# Films with (101) faces: calculated density of states near the Fermi level and work function

We calculate the density of states near the Fermi level and work function of 9 films with (101) faces with PW91, using VASP 6.6.1, and collect the results in the table below. Before these calculations, another method, PBE, relaxed the structures.

```
crystal         crystal structure                    film  DOS within 0.2 eV of the Fermi level (states/eV per atom)  work function (eV)
CoNiSi4(101)               P4/mmm                  12.4 Å                                                       0.27                 5.0
AgAu(101)                  P4/mmm                   9.6 Å                                                       0.30                 4.9
In2Ag(101)                 I4/mcm                   6.7 Å                                                       0.51                 4.0
SiGePb4(101)               P4/mmm                   8.3 Å                                                       0.60                 3.8
WMo2N3(101)                     –   8 Å, W at the surface                                                       0.63                 5.0
MoN(101)                        –  8 Å, Mo at the surface                                                       0.68                 4.4
CuO(101)                 P4_2/mmc                   7.7 Å                                                       0.72                 5.5
Ta2Si(101)                 I4/mcm                   9.8 Å                                                       0.85                 4.0
Ba2YCu3O6(101)             P4/mmm                   3.7 Å                                                       1.04                 4.1
```

Ba2YCu3O6(101) has the highest density of states near the Fermi level in the table, 1.04 states/eV per atom, and CoNiSi4(101) has the lowest, 0.27 states/eV per atom. The density of states near the Fermi level and the work function show no clear relation in this table.